## Volume per atom and density of crystals of space group R-3m from calculation

Here I collect 14 crystals of space group R-3m and give their volume per atom and density, each calculated with SevenNet-0 using SevenNet.

| crystal | volume per atom (Å³) | density (g/cm³) |
|---|---|---|
| Ca2IN | 23.325 | 3.93 |
| CuSbSe2 | 21.759 | 6.55 |
| NaLiSb2F12 | 17.239 | 3.02 |
| ErTaS2O2 | 15.881 | 7.74 |
| NaLiAs2F12 | 15.313 | 2.76 |
| TiNiSi4 | 14.992 | 4.04 |
| Nb2SiC | 14.325 | 6.55 |
| ScAuO2 | 14.255 | 7.98 |
| KScO2 | 14.037 | 3.43 |
| MgHgO2 | 13.930 | 7.66 |
| NaLiP2F12 | 13.800 | 2.41 |
| CoRu | 12.433 | 10.69 |
| YGa4N5 | 10.815 | 6.72 |
| ZrTiO4 | 10.385 | 5.41 |

- The density ranges from 2.41 g/cm³ for NaLiP2F12 to 10.69 g/cm³ for CoRu.
- The density and the volume per atom do not appear to be related in any clear way here.
- Throughout, density means mean atomic mass over volume per atom. For masses in u and volumes in Å³, a factor of 1.6605 yields g/cm³.
- Of the crystals in the table, 3 contain sodium. Their mean density is 2.73 g/cm³, while the others average 6.43 g/cm³.
- For NaLiP2F12 2.41 g/cm³, NaLiAs2F12 2.76 g/cm³, NaLiSb2F12 3.02 g/cm³, where one element is replaced by the next heavier member of its group, the density goes up every time.